## Computed defect formation energy, maximum shift of a host atom and maximum gap near the Fermi level for a set of point defects in crystals that contain tin

Using r2SCAN+D3(BJ) as implemented in VASP 6.6.1, we computed the defect formation energy, maximum shift of a host atom and maximum gap near the Fermi level of 9 point defects in crystals that contain tin, and the table shows them side by side.

```json
[
  {"crystal": "PtSn3S8", "crystal structure": "C2/m", "defect": "Pt-on-Sn antisite (site 1 of 2), cell of 24 atoms", "defect formation energy (eV)": 0.1, "max. shift of a host atom (Å)": 0.179, "max. gap near the Fermi level (eV)": 1.332},
  {"crystal": "Sn4SeS7", "crystal structure": "Cm", "defect": "Sn vacancy (site 3 of 4), cell of 23 atoms", "defect formation energy (eV)": 3.8, "max. shift of a host atom (Å)": 1.136, "max. gap near the Fermi level (eV)": 1.162},
  {"crystal": "Sn4Se7S", "crystal structure": "Pm", "defect": "S-on-Se antisite (site 2 of 7), cell of 24 atoms", "defect formation energy (eV)": -0.2, "max. shift of a host atom (Å)": 0.027, "max. gap near the Fermi level (eV)": 0.999},
  {"crystal": "MgSn3O4", "crystal structure": "Pmm2", "defect": "Sn vacancy (site 1 of 2), cell of 31 atoms", "defect formation energy (eV)": 3.0, "max. shift of a host atom (Å)": 0.254, "max. gap near the Fermi level (eV)": 0.913},
  {"crystal": "PtSn3Se8", "crystal structure": "P2/m", "defect": "Li interstitial, cell of 25 atoms", "defect formation energy (eV)": -1.6, "max. shift of a host atom (Å)": 0.165, "max. gap near the Fermi level (eV)": 0.608},
  {"crystal": "HfSnS4", "crystal structure": "P-3m1", "defect": "Sn-on-S antisite (next to 3 Sn), cell of 24 atoms", "defect formation energy (eV)": 2.6, "max. shift of a host atom (Å)": 0.137, "max. gap near the Fermi level (eV)": 0.476},
  {"crystal": "TiSnSeS3", "crystal structure": "P3m1", "defect": "O interstitial, cell of 37 atoms", "defect formation energy (eV)": -1.0, "max. shift of a host atom (Å)": 0.682, "max. gap near the Fermi level (eV)": 0.326},
  {"crystal": "Hf2Sn2Se5S3", "crystal structure": "P3m1", "defect": "Sn-on-Hf antisite (site 1 of 2), cell of 36 atoms", "defect formation energy (eV)": 4.1, "max. shift of a host atom (Å)": 0.089, "max. gap near the Fermi level (eV)": 0.278},
  {"crystal": "PtSnSe2S2", "crystal structure": "P2/m", "defect": "Se vacancy, cell of 23 atoms", "defect formation energy (eV)": 2.2, "max. shift of a host atom (Å)": 0.238, "max. gap near the Fermi level (eV)": 0.271}
]
```

Across the table, maximum gaps near the Fermi level run from 0.271 eV for the Se vacancy in PtSnSe2S2 to 1.332 eV for the Pt-on-Sn antisite in PtSn3S8. In this table, maximum shift of a host atom and maximum gap near the Fermi level show no clear relation. Each defect is neutral, and any atom added or removed is taken from or given to the pure element.